# Computed electron affinity, ionisation energy and minimum direct gap across films that contain gallium

For 12 films that contain gallium, I calculated electron affinity, ionisation energy and minimum direct gap with PBEsol in SIESTA, and the table collects them. For the structures themselves, a prior relaxation with r2SCAN was used.

| crystal | crystal structure | film | electron affinity (eV) | ionisation energy (eV) | minimum direct gap (eV) |
|---|---|---|---|---|---|
| AlGa2As3(010) | Imm2 | 12.1 Å | 4.106 | 5.061 | 1.457 |
| AlGaAsP(010) | Cm | 17.7 Å | 4.207 | 5.168 | 1.462 |
| AlGaIn4N6(010) | Cm | 10.2 Å | 4.309 | 5.051 | 0.741 |
| Ga4BSb2As3(11-20) | R3m | 8.0 Å | 4.118 | 4.737 | 0.855 |
| Ga3AlAs4(11-20) | P3m1 | 4.0 Å | 3.637 | 5.525 | 1.945 |
| MgScGaO4(11-20) | R3m | 4.9 Å | 2.284 | 5.397 | 3.161 |
| AlGa2As2P(010) | Cm | 5.9 Å | 4.896 | 5.254 | 0.703 |
| GaInP2(11-20) | R3m | 4.0 Å | 3.518 | 5.431 | 2.087 |
| Al2Ga3SbAs3N3(10-10) | P31m | 15.4 Å | 4.063 | 4.316 | 0.440 |
| GaIn4As5(11-20) | R3m | 8.5 Å | 3.924 | 4.931 | 1.007 |
| Ga2In3Sb2As3(11-20) | R3m | 8.6 Å | 3.833 | 4.735 | 0.902 |
| ScAl2GaO6(10-10) | P-3m1 | 5.4 Å | 4.135 | 6.427 | 2.292 |

Mostly, the crystals with a higher ionisation energy also show a larger minimum direct gap. AlGa2As2P(010) goes against this: its ionisation energy is higher than that of GaIn4As5(11-20) (5.254 eV against 4.931 eV), yet its minimum direct gap is smaller, 0.703 eV against 1.007 eV.

If you take the 3 crystals that contain antimony, their ionisation energy averages 4.596 eV, while the rest come to 5.361 eV. The highest ionisation energy in the table belongs to ScAl2GaO6(10-10) at 6.427 eV, and the lowest to Al2Ga3SbAs3N3(10-10) at 4.316 eV.